## Band gaps of crystals of space group C2/m

For 13 crystals of space group C2/m, the table gives the band gaps as calculated with r2SCAN+rVV10 in the unnamed plane-wave code. Unlike the other columns, the mean atomic mass is not calculated but taken from the formula.

```
crystal  mean atomic mass (u)  band gap (eV)
InSe                       97           1.35
Nb2O5                      38           2.71
NbCl5                      45           2.45
CuCl2                      45           0.69
TiO2                       27           3.22
Hf2N2O                     80           2.36
TeO3                       44           2.83
TaF5                       46           6.32
Si                         28           0.38
K2WO4                      47           5.22
CrCl3                      40           2.38
CrBr2                      71           0.77
CaV2O6                     26           3.16
```

Looking at the band gap column, the largest value belongs to TaF5 (6.32 eV) and the smallest to Si (0.38 eV). In this table, no clear link between the mean atomic mass and the band gap can be seen.